Calculated Debye temperature, elastic constant C44, elastic constant C12 and c-axis phonon-limited resistivity at 300 K of crystals that contain copper

Calculations with PBEsol in the unnamed code were carried out for 10 crystals that contain copper. The table gives the resulting Debye temperature, elastic constant C44, elastic constant C12 and c-axis phonon-limited resistivity at 300 K.

\begin{tabular}{lrrrrr}
\hline
crystal & structure & elastic Debye temperature (K) & C44 (GPa) & C12 (GPa) & c-axis phonon-limited resistivity at 300 K (μΩ cm) \\
\hline
Al2CuRu & P4/mmm & 510 & 108.85 & 127 & 11 \\
In2Cu2Au & P3m1 & 244 & 35.12 & 99 & 11 \\
NiCuRu2 & P3m1 & 446 & 82.09 & 193 & 17 \\
Ti2Al2NiCu2Pt & P-4m2 & 364 & 106.02 & 74 & 66 \\
NiCuRu & P3m1 & 462 & 89.03 & 173 & 16 \\
Ta2CuRu & P4mm & 340 & 116.00 & 202 & 32 \\
Al3NiCu & P3m1 & 583 & 87.03 & 82 & 6 \\
AlCuAgIr & P3m1 & 342 & 52.95 & 123 & 11 \\
NbCu6Mo & P4/mmm & 360 & 119.93 & 81 & 34 \\
ZnCu & NiAs type & 343 & 52.90 & 114 & 3 \\
\hline
\end{tabular}

There is a general tendency for the elastic constant C44 to be higher in crystals whose c-axis phonon-limited resistivity at 300 K is higher. NiCuRu2 and Al2CuRu run against this tendency. NiCuRu2 has the higher c-axis phonon-limited resistivity at 300 K of the two (17 μΩ cm against 11 μΩ cm), yet its elastic constant C44 is lower (82.09 GPa against 108.85 GPa).